Sheets that contain sulfur: layer spacing, mean nearest-neighbour distance, energy above the bulk and work function

Table lists 15 sheets that contain sulfur with layer spacing, mean nearest-neighbour distance, energy above the bulk and work function, calculated with PBE+D3(BJ) in GPAW 26.7.0.

| crystal | form | layer spacing (Å) | mean nearest-neighbour distance (Å) | energy above the bulk (J/m²) | work function (eV) |
|---|---|---|---|---|---|
| TiS2 | 4 layers | 5.5718 | 2.41 | 0.56 | 5.8 |
| ScNbS4 | 2 layers | 5.6062 | 2.46 | 0.51 | 6.1 |
| HfVS4 | 2 layers | 5.6194 | 2.41 | 0.52 | 5.9 |
| Ti3SnS8 | 2 layers | 5.6452 | 2.44 | 0.47 | 6.1 |
| TaSnS4 | 2 layers | 5.6702 | 2.49 | 0.43 | 5.6 |
| GeSeS | 4 layers | 5.8578 | 2.48 | 0.39 | 5.7 |
| VWS4 | 2 layers | 5.9184 | 2.36 | 0.62 | 5.9 |
| ReMoS4 | 2 layers | 6.0288 | 2.39 | 0.59 | 4.4 |
| ReWS4 | 2 layers | 6.0445 | 2.39 | 0.60 | 4.3 |
| NbWSe3S | 2 layers | 6.1956 | 2.49 | 0.64 | 5.5 |
| Ta2Se3S | 2 layers | 6.2437 | 2.53 | 0.58 | 5.5 |
| Hf3Te2Se2S2 | 2 layers | 6.4470 | 2.63 | 0.40 | 4.9 |
| HfTeS2 | 2 layers | 9.3780 | 2.58 | 0.54 | 4.6 |
| B2TeS2 | 3 layers | 9.5443 | 2.04 | 0.48 | 3.7 |
| Pt2Se3S | 2 layers | 9.7433 | 2.46 | 0.68 | 4.6 |

The 3 crystals that contain tellurium average 4.4 eV in work function. The others average 5.5 eV. Where the work function is larger, the layer spacing is mostly smaller. Ti3SnS8 vs TiS2: the work function of Ti3SnS8 is larger (6.1 eV vs 5.8 eV), its layer spacing larger (5.6452 Å vs 5.5718 Å). Contrary to the trend. Ta2Se3S against ReMoS4 is a further case. The work function of Ta2Se3S is larger (5.5 eV against 4.4 eV), while its layer spacing, at 6.2437 Å, is larger than the 6.0288 Å found for ReMoS4.